## Table of substitution energy and density of states near the Fermi level for point defects in crystals that contain niobium

Using VASP with PBEsol, substitution energy and density of states near the Fermi level were calculated for 10 point defects in crystals that contain niobium. The table gives the results.

\begin{tabular}{lrrrr}
\hline
crystal & crystal structure & defect & substitution energy (eV) & DOS within 0.4 eV of the Fermi level (states/eV per atom) \\
\hline
Nb3ReSe8 & – & Bi-doped, sheet, cell of 36 atoms & 3.373 & 0.370 \\
TiNbSi4 & F222 & Mn-doped, cell of 36 atoms & 1.742 & 0.343 \\
TaNbCr4 & F-43m & V-doped, cell of 24 atoms & 0.583 & 1.004 \\
Nb2AlC & P6\_3/mmc & B-doped, cell of 32 atoms & 0.432 & 0.359 \\
NbMo3As4 & Pm & Ge-doped, −1\% biaxial strain in the (001) plane, cell of 32 atoms & 0.427 & 0.568 \\
Nb2SnC & P6\_3/mmc & B-doped, cell of 32 atoms & 0.155 & 0.494 \\
NbSF2 & P4/mmm & Ta-doped, cell of 32 atoms & 0.090 & 0.452 \\
YNbB4 & Pmmm & Ta-doped, cell of 24 atoms & 0.068 & 0.139 \\
Ta3Nb & Fm-3m & W-doped, cell of 32 atoms & -0.140 & 1.254 \\
Hf2Ta3NbN6 & P-6m2 & Ti-doped, cell of 48 atoms & -0.961 & 0.274 \\
\hline
\end{tabular}

Here the density of states near the Fermi level gives no useful hint about the substitution energy. At 3.373 eV, the substitution energy of Bi-doped Nb3ReSe8 is the highest in the set, while Ti-doped Hf2Ta3NbN6 sits at the bottom with -0.961 eV.

For these neutral defects, energies are taken with atoms exchanged with the pure elements.